Here are band gaps for 6 crystals of space group Fm-3m that contain chlorine. None of these are measured. They were calculated with AM05 in Quantum ESPRESSO. Geometry: relaxed with PBEsol before the calculations shown here. Mean atomic mass comes from the formula alone. No calculation is needed.

\begin{tabular}{lrr}
\hline
crystal & mean atomic mass (u) & band gap (eV) \\
\hline
Cs2GaCuCl6 & 61 & 0.0 \\
Cs2GaAuCl6 & 75 & 0.0 \\
Cs2GaTlCl6 & 75 & 2.1 \\
Cs2LiGaCl6 & 56 & 2.6 \\
Cs2CdPbCl6 & 80 & 2.4 \\
Cs2GaAgCl6 & 66 & 0.7 \\
\hline
\end{tabular}

In the series Cs2GaCuCl6 0.0 eV, Cs2GaAgCl6 0.7 eV, Cs2GaAuCl6 0.0 eV, one element moves down its group. The band gap neither rises nor falls throughout. There is no clear link between mean atomic mass and band gap in these data.

Measured band gaps are usually larger than those from AM05.